# Crystals that contain aluminium: band gaps

The table below gives the band gaps of 7 crystals that contain aluminium, which I calculated with revPBE in ABINIT 10.8.3. Structural relaxation was done separately, with PBE+D3(BJ), before these runs. The mean atomic mass column comes from the formula alone, not from the calculations.

| crystal | band gap (eV) | mean atomic mass (u) |
|---|---|---|
| Al2Tl2Se3S (P3m1) | 0.7 | 91.5 |
| Al2Ag2Se3S (P3m1) | 0.0 | 67.3 |
| AlHO2 (Pmmn) | 5.2 | 15.0 |
| AlHO2 (Pnma) | 6.0 | 15.0 |
| AlHO2 (Cmc2_1) | 5.7 | 15.0 |
| AlHO2 (Pnnm) | 6.3 | 15.0 |
| AlHO2 (Pmn2_1) | 6.1 | 15.0 |

At the top end of band gap is AlHO2 (Pnnm) with 6.3 eV. At the bottom end is Al2Ag2Se3S with 0.0 eV. I see a general tendency for the mean atomic mass to decrease as the band gap increases. Al2Tl2Se3S and Al2Ag2Se3S go against this: Al2Tl2Se3S has the larger band gap of the two (0.7 eV against 0.0 eV), yet its mean atomic mass is higher (91.5 u against 67.3 u).